# Calculated band gaps of crystals that contain aluminium

The band gaps in this table belong to 7 crystals that contain aluminium and result from calculations with LDA in FLEUR. All calculations use geometries relaxed beforehand with HSE06+D3. Unlike the other columns, the mean atomic mass comes from the chemical formula, not from a calculation.

\begin{tabular}{lrr}
\hline
crystal & mean atomic mass (u) & band gap (eV) \\
\hline
Al2Cd2Se5 (P-3m1) & 74.8 & 0.3 \\
Mg2Al2Te2S3 (P-3m1) & 50.4 & 2.1 \\
Zn2Al2Se5 (P-3m1) & 64.4 & 0.3 \\
Mg2Al2Se5 (P-3m1) & 55.3 & 1.1 \\
MgAl2Se4 (R-3m) & 56.3 & 1.0 \\
Ca2Al2Se5 (P-3m1) & 58.8 & 0.6 \\
AlS (P6\_3/mmc) & 29.5 & 1.6 \\
\hline
\end{tabular}

- The mean band gap is 1.4 eV for the 3 crystals that contain magnesium and 0.7 eV for the rest.
- As the band gap rises, the mean atomic mass tends to fall.
- The tendency breaks for Mg2Al2Te2S3 and AlS. With 2.1 eV against 1.6 eV, the band gap of Mg2Al2Te2S3 is larger, yet its mean atomic mass (50.4 u) is higher than that of AlS (29.5 u).